### Young's modulus, minimum optical phonon frequency and Poisson's ratio for a set of crystals that contain antimony

The table below lists the Young's modulus, minimum optical phonon frequency and Poisson's ratio of 10 crystals that contain antimony. I calculated all values with rev-vdW-DF2 in VASP.

```
crystal	Young's modulus (GPa)	min. optical phonon at Γ (cm⁻¹)	Poisson's ratio
BSbN2 (P-3m1)	92	10.4	0.278
AlGaSbP (Pmm2)	91	72.4	0.254
B3SbN2 (P31m)	77	254.6	0.165
B3SbN2 (R32)	74	-135.4	0.268
Sb4Se3 (R-3m)	59	33.5	0.264
SbP5 (Cm)	58	84.5	0.199
ScSbSe3 (R3m)	58	55.5	0.243
BiSbSe3 (R3m)	57	46.7	0.243
BiSbTe3 (R3m)	53	43.3	0.242
Ag2PbSbI (P3m1)	19	22.3	0.407
```

Crystals with a higher minimum optical phonon frequency mostly have a lower Poisson's ratio. There are exceptions, such as AlGaSbP and BiSbTe3: AlGaSbP has the higher minimum optical phonon frequency (72.4 cm⁻¹ against 43.3 cm⁻¹), yet its Poisson's ratio is higher (0.254 against 0.242).

Ag2PbSbI and B3SbN2 (R32) do not follow the tendency either: Ag2PbSbI has the higher minimum optical phonon frequency (22.3 cm⁻¹ against −135.4 cm⁻¹), yet its Poisson's ratio is higher (0.407 against 0.268). The highest minimum optical phonon frequency in the table belongs to B3SbN2 (P31m) (254.6 cm⁻¹), the lowest to B3SbN2 (R32) (−135.4 cm⁻¹). Imaginary phonon frequencies appear in the table as negative values. Whenever one turns up, we can conclude that the structure is not stable in this form.